Sheets that contain bromine compared by net spin moment per atom, energy above the bulk and mean nearest-neighbour distance

Here we compare net spin moment per atom, energy above the bulk and mean nearest-neighbour distance for 8 sheets that contain bromine. The values come from calculations with rev-vdW-DF2, run in VASP.

| crystal | form | net moment per atom (μB) | energy above the bulk (J/m²) | mean nearest-neighbour distance (Å) |
|---|---|---|---|---|
| MnZnBr4 | single layer | 0.83 | 0.2 | 2.6470 |
| CrBr3 | 2 layers | 0.75 | 0.2 | 2.5025 |
| Cr2Br3Cl3 | 2 layers | 0.75 | 0.2 | 2.4066 |
| Cr3CoS4Br4 | single layer | 0.75 | 0.3 | 2.3683 |
| Ni2BrCl3 | single layer | 0.67 | 0.2 | 2.4083 |
| CrAsBr | 4 layers | 0.68 | 0.4 | 2.4798 |
| TiNiBr2O2 | single layer | 0.33 | 0.3 | 2.1436 |
| FeNi2Br6 | 2 layers | 0.89 | 0.2 | 2.5448 |

There is a tendency here. Crystals with a larger mean nearest-neighbour distance mostly show a larger net spin moment per atom too. Take Ni2BrCl3 and Cr3CoS4Br4. Ni2BrCl3 has the larger mean nearest-neighbour distance, 2.4083 Å against 2.3683 Å. But its net spin moment per atom is smaller, 0.67 μB against 0.75 μB.